Density, density of states near the Fermi level and formation energy for crystals that contain carbon

The table holds calculated density, density of states near the Fermi level and formation energy. It covers 14 crystals that contain carbon. The method is LDA, and the program is SIESTA. The mean atomic mass is derived from the formula, not from the calculations.

| crystal | density (g/cm³) | DOS within 0.2 eV of the Fermi level (states/eV per atom) | mean atomic mass (u) | formation energy (eV/atom) |
|---|---|---|---|---|
| TiVCN (R3m) | 5.80 | 0.40 | 31.2 | -1.45 |
| TaNb2CN2 (Immm) | 10.66 | 0.42 | 67.8 | -1.32 |
| Ti2NbMoC4 (Cmm2) | 6.57 | 0.78 | 41.6 | -0.20 |
| ZrHf3CN3 (R3m) | 12.26 | 0.27 | 85.1 | -2.10 |
| Si4GeSnC4 (Imm2) | 4.60 | 0.10 | 35.2 | 0.08 |
| Si3GePb2C4 (R3m) | 6.84 | 0.18 | 61.9 | 0.49 |
| Nb2C (CdI2 type) | 8.03 | 0.50 | 65.9 | -0.56 |
| GePb2C2 (R3m) | 9.34 | 0.39 | 102.2 | 0.86 |
| Sc3NiC4 (Immm) | 4.73 | 0.27 | 30.2 | -0.57 |
| Nb2SiC (R-3m) | 6.82 | 0.65 | 56.5 | -0.50 |
| Hf2CO (R-3m) | 13.70 | 0.25 | 96.2 | -2.08 |
| ZrNbC (P2/m) | 7.28 | 0.66 | 65.4 | -0.59 |
| ZrNbC2 (R-3m) | 7.40 | 0.31 | 52.0 | -0.86 |
| Hf4CN (Cmmm) | 13.55 | 0.49 | 123.3 | -1.20 |

Crystals with a higher density mostly have a higher mean atomic mass as well. Compare ZrHf3CN3 with GePb2C2. The density of ZrHf3CN3, 12.26 g/cm³, is higher than the 9.34 g/cm³ of GePb2C2. The mean atomic mass of ZrHf3CN3, 85.1 u, is lower than the 102.2 u of GePb2C2. This goes against the tendency.

Compared with ZrHf3CN3, the crystal GePb2C2 has heavier atoms and a lower density. More room per atom explains this. The volumes per atom are 18.18 Å³ for GePb2C2 and 11.53 Å³ for ZrHf3CN3. The density ranges from 4.60 g/cm³ for Si4GeSnC4 to 13.70 g/cm³ for Hf2CO. For the 3 crystals that contain hafnium, the density averages 13.17 g/cm³. For all others it averages 7.10 g/cm³. With LDA, calculated volumes are typically a bit below measured ones. The densities are a bit above.